## Young's modulus and formation energy in a set of crystals that contain arsenic

The following table gives calculated values for the Young's modulus and formation energy of 9 crystals that contain arsenic. All values come from SevenNet-0+D3(BJ) calculations performed in SevenNet 0.13.0.

```
crystal,structure,Young's modulus (GPa),formation energy (eV/atom)
MgCdGe2As4,I-4,36.9,-0.1526
Al2Ga2Sb3As,Cm,47.7,-0.1539
Al5Sb4As,Imm2,52.4,-0.1567
In5As4P,R3m,54.7,-0.1655
GaIn6As6P,Imm2,52.4,-0.1821
Al2In4AsPN4,Cm,69.9,-0.1864
Al6Sb3As2P,P31m,60.4,-0.2524
AlGa4InAs6,Cm,66.0,-0.3057
Ca4SbAsO,I4mm,60.6,-1.7662
```

As a rule, those crystals whose Young's modulus is higher have a formation energy that is lower. Not every pair follows the trend. Al2In4AsPN4, whose Young's modulus is higher than that of Ca4SbAsO (69.9 GPa versus 60.6 GPa), has a formation energy of -0.1864 eV/atom, which is higher than the -1.7662 eV/atom found for Ca4SbAsO. Splitting the table into the 4 crystals that contain indium and the remainder gives mean Young's moduli of 60.8 GPa and 51.6 GPa, respectively.